For 7 crystals that contain silicon, the formation energy, maximum atomic spin moment and volume per atom were calculated with PBE using VASP 6.6.1. The results are given in the table. Unlike the other columns, the mean atomic mass was derived from the formula.

<table>
<tr><th>crystal</th><th>formation energy (eV/atom)</th><th>max. spin moment of an atom (μB)</th><th>volume per atom (Å³)</th><th>mean atomic mass (u)</th></tr>
<tr><td>VSiB3 (P2_1/c)</td><td>−0.178</td><td>0.00</td><td>9.3</td><td>22.3</td></tr>
<tr><td>Ti3Co2Si3 (P6_3/mcm)</td><td>−0.655</td><td>0.00</td><td>13.2</td><td>43.2</td></tr>
<tr><td>Hf4Ni4Si7 (I4/mmm)</td><td>−0.738</td><td>0.00</td><td>14.1</td><td>76.4</td></tr>
<tr><td>V4Rh4Si6Ge (I4/mmm)</td><td>−0.519</td><td>0.00</td><td>13.8</td><td>57.1</td></tr>
<tr><td>Fe4Si3Ge (R3)</td><td>−0.379</td><td>1.03</td><td>11.5</td><td>47.5</td></tr>
<tr><td>GaFe4Co8Si3 (R-3m)</td><td>−0.333</td><td>2.84</td><td>11.3</td><td>53.1</td></tr>
<tr><td>La2MnPdSi2 (P2_1/c)</td><td>−0.635</td><td>2.99</td><td>21.5</td><td>82.6</td></tr>
</table>

In general, the volume per atom is smaller where the formation energy is higher. V4Rh4Si6Ge and Ti3Co2Si3 do not follow this trend. V4Rh4Si6Ge has the higher formation energy (−0.519 eV/atom against −0.655 eV/atom), but its volume per atom is larger (13.8 Å³ against 13.2 Å³). Of the crystals in the table, VSiB3 has the highest formation energy (−0.178 eV/atom) and Hf4Ni4Si7 the lowest formation energy (−0.738 eV/atom).